The table gives maximum zone-centre phonon frequency without LO shift, volume per atom and minimum optical phonon frequency for 9 crystals of space group Amm2, calculated with SevenNet-0 in SevenNet.

| crystal | max. phonon at Γ, no LO shift (cm⁻¹) | volume per atom (Å³) | min. optical phonon at Γ (cm⁻¹) |
|---|---|---|---|
| Y2Al2SiGe | 276.58 | 20.201 | 99.0 |
| FeAuSe2 | 296.60 | 22.535 | -67.3 |
| Au2PbSbP | 349.89 | 26.496 | -39.2 |
| Si5Ge3 | 379.95 | 21.481 | 95.1 |
| Ta2NbN3 | 570.90 | 11.007 | 99.3 |
| Ta2NbC3 | 585.24 | 11.713 | 56.5 |
| NaLaHf2O6 | 761.38 | 13.941 | -37.3 |
| Sr2TaBiO6 | 803.19 | 17.454 | -77.3 |
| Al3B5C | 1043.95 | 9.141 | -131.3 |

A higher maximum zone-centre phonon frequency without LO shift tends to go with a smaller volume per atom, though not in every case. Not every pair follows the tendency. Sr2TaBiO6 has a higher maximum zone-centre phonon frequency without LO shift than Ta2NbN3 (803.19 cm⁻¹ and 570.90 cm⁻¹), but its volume per atom is larger (17.454 Å³ and 11.007 Å³).

The 3 crystals that contain tantalum have a mean volume per atom of 13.391 Å³. The others average 18.966 Å³. The volume per atom ranges from 9.141 Å³ for Al3B5C to 26.496 Å³ for Au2PbSbP. Imaginary frequencies are given as negative numbers in the table. One such value is enough to show the structure is unstable in this form. Some of these crystals exist only on paper. Calculations of this sort do not show whether they can all be made.